This section turns to 15 antimony-doped crystals, whose distance to the site's neighbours, substitution energy and change in volume per atom were computed with rVV10 as implemented in the unnamed plane-wave code and are listed in the table that follows.

| crystal | crystal structure | defect | mean distance to neighbours (Å) | substitution energy (eV) | change in volume (%) |
|---|---|---|---|---|---|
| PbO | P6_3mc | Sb-doped, cell of 32 atoms | 2.125 | 0.579 | -1.0 |
| SiS2 | P2_1/c | Sb-doped, cell of 36 atoms | 2.532 | 2.438 | 3.0 |
| NbS2 | CdI2 type | Sb-doped, cell of 27 atoms | 2.582 | 2.761 | 2.9 |
| GaS | P6_3/mmc | Sb-doped, cell of 32 atoms | 2.650 | 2.605 | 2.5 |
| NbWSe3S | Pmm2 | Sb-doped, cell of 24 atoms | 2.703 | 4.385 | 3.4 |
| WMoTe4 | P-3m1 | Sb-doped, cell of 36 atoms | 2.776 | 1.034 | -0.6 |
| MoTeSe | P-6m2 | Sb-doped, cell of 24 atoms | 2.810 | 0.985 | -0.2 |
| VSe2 | CdI2 type | Sb-doped, cell of 27 atoms | 2.831 | 1.148 | 0.5 |
| WMoTe2S2 | Cm | Sb-doped, cell of 36 atoms | 2.847 | 4.164 | 2.6 |
| Ti2Te2C | I4/mmm | Sb-doped, cell of 25 atoms | 2.877 | 0.804 | -0.2 |
| Zr2HfTe2Se2S2 | C2 | Sb-doped, cell of 27 atoms | 2.883 | 3.448 | 0.2 |
| HfTe2 | CdI2 type | Sb-doped, cell of 27 atoms | 2.900 | 1.218 | -0.8 |
| MgGe2Br6 | P-3m1 | Sb-doped, cell of 36 atoms | 2.958 | 1.685 | 1.6 |
| Bi2Te2S | R-3m | Sb-doped, cell of 35 atoms | 3.044 | 0.291 | -0.5 |
| Bi2Se3 | R-3m | Sb-doped, cell of 35 atoms | 3.066 | 1.232 | 0.2 |

As a rough tendency, rather than a strict rule, the change in volume per atom is larger for those crystals whose substitution energy is higher. The comparison between Sb-doped HfTe2 and Sb-doped Ti2Te2C does not fit this picture. The substitution energy of Sb-doped HfTe2 is 1.218 eV, higher than the 0.804 eV of Sb-doped Ti2Te2C, but the change in volume per atom of Sb-doped HfTe2 is smaller, at -0.8 % compared with -0.2 %. Averaging the substitution energy separately gives 2.870 eV for the 7 crystals that contain sulfur and 1.086 eV for the rest of the table. The highest substitution energy in the table is found for Sb-doped NbWSe3S, namely 4.385 eV, and the lowest for Sb-doped Bi2Te2S, namely 0.291 eV.

Each defect is neutral, and its energy is calculated for atoms exchanged with the pure elements.